The following table reports calculated values of the gap between filled and empty levels and maximum atomic spin moment for 6 point defects in crystals that contain germanium, obtained at the PBEsol0 level in VASP 6.6.1. The geometries entering these calculations stem from an earlier relaxation with PBE.

\begin{tabular}{lrrrr}
\hline
crystal & crystal structure & defect & gap between filled and empty levels (eV) & max. spin moment of an atom (μB) \\
\hline
Si2GeN4 & I-42d & 25\% In & 0.000 & 0.19 \\
Ge2Sb2Te5 & Cm & Sb-on-Te antisite (site 2 of 5), cell of 36 atoms & 1.032 & 0.29 \\
Ge3N4 & P6\_3/m & Ge vacancy, cell of 27 atoms & 2.046 & 0.64 \\
Zr3GeO8 & I-42m & Ta-doped, cell of 24 atoms & 1.864 & 0.68 \\
Si2Ge3SnN8 & Pm & Ge vacancy (site 3 of 3), cell of 27 atoms & 1.660 & 0.70 \\
Si5GeN8 & Pm & Si vacancy (site 4 of 5), cell of 27 atoms & 0.000 & 0.72 \\
\hline
\end{tabular}

No consistent connection between the maximum atomic spin moment and the gap between filled and empty levels emerges from these data. Those 3 crystals in the table that contain silicon show a mean gap between filled and empty levels of 0.553 eV, the rest one of 1.647 eV.